Values of change in volume per atom and distance to the site's neighbours for 9 point defects in crystals that contain tellurium are given below. They were calculated with MACE at the MACE-MPA-0 level.

| crystal | crystal structure | defect | change in volume (%) | mean distance to neighbours (Å) |
|---|---|---|---|---|
| Ca4Te3Se | Pm-3m | Sb-doped, cell of 32 atoms | 1.84 | 3.1796 |
| HgCdTe2 | R3m | Cl-doped, cell of 28 atoms | 0.83 | 3.1106 |
| CuAgHgGeTe4 | I-4 | Na-doped, cell of 40 atoms | 0.31 | 3.0484 |
| Sb4Te3Se3 | P-1 | Bi-doped, cell of 30 atoms | 1.26 | 3.0433 |
| CuBiTeO | P4/nmm | Mn-doped, cell of 32 atoms | 1.84 | 2.8230 |
| ZnCdTeSe | Pmm2 | 25% In | 0.74 | 2.7940 |
| CdTe | wurtzite | 5.56% Ga | -0.43 | 2.7576 |
| Zn5HgTe4Se2 | P3m1 | 25% Sb | -0.57 | 2.6990 |
| Ga2Ag2Te3S | C2 | As-doped, cell of 32 atoms | -1.44 | 2.5501 |

For Sb-doped Ca4Te3Se the distance to the site's neighbours is 3.1796 Å, the largest value here. For As-doped Ga2Ag2Te3S it is 2.5501 Å, the smallest value. Crystals with a larger distance to the site's neighbours mostly have a larger change in volume per atom as well. Cl-doped HgCdTe2 and Mn-doped CuBiTeO go against this tendency. Cl-doped HgCdTe2 has the larger distance to the site's neighbours of the two (3.1106 Å against 2.8230 Å). Yet its change in volume per atom is smaller: 0.83 % against 1.84 %.